### Computed distance to the site's neighbours and change in volume per atom for point defects in crystals that contain tellurium

For 11 point defects in crystals that contain tellurium, the distance to the site's neighbours and change in volume per atom were calculated with rVV10 using the unnamed plane-wave code, and the results are given in the table.

\begin{tabular}{lrrrr}
\hline
crystal & crystal structure & defect & mean distance to neighbours (Å) & change in volume (\%) \\
\hline
Mo2TeSeS2 & P3m1 & N-doped, cell of 36 atoms & 2.0104 & -1.0 \\
WMoTe4 & P-3m1 & 4.17\% P & 2.4323 & -1.4 \\
WMo3Te4S4 & P3m1 & Cl-doped, cell of 48 atoms & 2.5861 & 0.5 \\
Zr2TeSe2S & P3m1 & Ta-doped, cell of 24 atoms & 2.6599 & -1.7 \\
MoTeSe & P-6m2 & Br-doped, cell of 24 atoms & 2.7043 & 1.0 \\
GeSb2Te4 & R3m & Ru-doped, cell of 28 atoms & 2.7682 & -2.8 \\
Pt5Te2Se8 & P3m1 & I-doped, cell of 60 atoms & 2.7779 & 0.9 \\
Mo2Te3Se & P3m1 & 16.7\% Sb & 2.8426 & -1.6 \\
As2Te3 & C2/m & 16.7\% Bi & 2.9703 & -0.9 \\
Sb2Te2Se & R-3m & Bi-doped, cell of 35 atoms & 3.1053 & 0.5 \\
GeBi2Te4 & R-3m & 12.5\% Hg & 3.2203 & -1.5 \\
\hline
\end{tabular}

The distance to the site's neighbours is largest for GeBi2Te4 with 12.5% Hg (3.2203 Å) and smallest for N-doped Mo2TeSeS2 (2.0104 Å). The change in volume per atom and the distance to the site's neighbours do not appear to be related in any systematic way here. For the remaining crystals the mean distance to the site's neighbours is 2.8527 Å, whereas for the 3 crystals that contain sulfur it is 2.4188 Å.